# Maximum atomic spin moment and distance to the site's neighbours of point defects in crystals that contain zirconium

Using r2SCAN+D3(BJ) in the unnamed plane-wave code, we calculated the maximum atomic spin moment and distance to the site's neighbours of 12 point defects in crystals that contain zirconium, and the results are listed below.

```
crystal,crystal structure,defect,max. spin moment of an atom (μB),mean distance to neighbours (Å)
Ba2ZrO4,I4/mmm,"Cs-doped, cell of 35 atoms",0.21,3.05
ZrI2Cl2,P2/c,"Se-doped, cell of 30 atoms",0.43,2.67
ZrZnN2,P3m1,"Si-doped, cell of 36 atoms",0.27,2.50
ZrSnSe2S2,P3m1,"V-doped, cell of 24 atoms",1.09,2.49
ZrSnS4,P-3m1,"V-doped, cell of 24 atoms",1.12,2.43
ZrO2,Pca2_1,"Ca-doped, cell of 24 atoms",0.50,2.36
ZrHfO4,P-4m2,25% Y,0.08,2.29
Sr2ZrHfO6,I4/m,"N-doped, cell of 30 atoms",0.63,2.14
SrZrO3,Pnma,"In-doped, cell of 40 atoms",0.13,2.14
ZrSiO4,I4_1/amd,"V-doped, cell of 48 atoms",0.96,2.11
Ba2ZrTiO6,Fm-3m,"N-doped, cell of 40 atoms",0.58,2.07
Zr3TiO8,I-42m,"Nb-doped, cell of 48 atoms",0.42,1.98
```

Of all entries, V-doped ZrSnS4 has the largest maximum atomic spin moment at 1.12 μB, and ZrHfO4 with 25% Y has the smallest maximum atomic spin moment at 0.08 μB. For these crystals, maximum atomic spin moment and distance to the site's neighbours do not follow each other in any clear way.